For this part of the work we calculated the formation energy and minimum optical phonon frequency of 10 crystals of space group P-3m1, using MACE-MPA-0 as implemented in MACE 0.3.16, and the results are collected in the table below.

| crystal | formation energy (eV/atom) | min. optical phonon at Γ (cm⁻¹) |
|---|---|---|
| Ba2MgO3 | -2.388 | -98.67 |
| Li2ScRhO4 | -2.091 | -110.98 |
| Sr3Sc2HfO9 | -3.120 | -125.05 |
| ZrTi2Pb3Se9 | -0.689 | -87.03 |
| FeMoP2 | -0.530 | 162.92 |
| ZnSnPb4Te6 | -0.354 | -29.79 |
| CuPtS2 | -0.063 | -64.56 |
| Al2Ni | -0.309 | 148.74 |
| Fe5Ni | 0.092 | 44.40 |
| Ni2Ru3 | 0.555 | 62.96 |

The highest formation energy in the table belongs to Ni2Ru3 (0.555 eV/atom), and the lowest to Sr3Sc2HfO9 (-3.120 eV/atom). On the whole, crystals with a higher minimum optical phonon frequency also tend to have a higher formation energy, although the trend is not without exceptions.

This tendency does not hold everywhere. FeMoP2 has a higher minimum optical phonon frequency than CuPtS2 (162.92 cm⁻¹ against -64.56 cm⁻¹), yet its formation energy of -0.530 eV/atom is lower than the -0.063 eV/atom of CuPtS2. Likewise, Al2Ni does not follow the pattern when set beside Fe5Ni. Its minimum optical phonon frequency is higher (148.74 cm⁻¹ compared with 44.40 cm⁻¹), while its formation energy is lower (-0.309 eV/atom compared with 0.092 eV/atom). In the phonon table below, a negative frequency stands for an imaginary one, which means the structure is not stable in this form.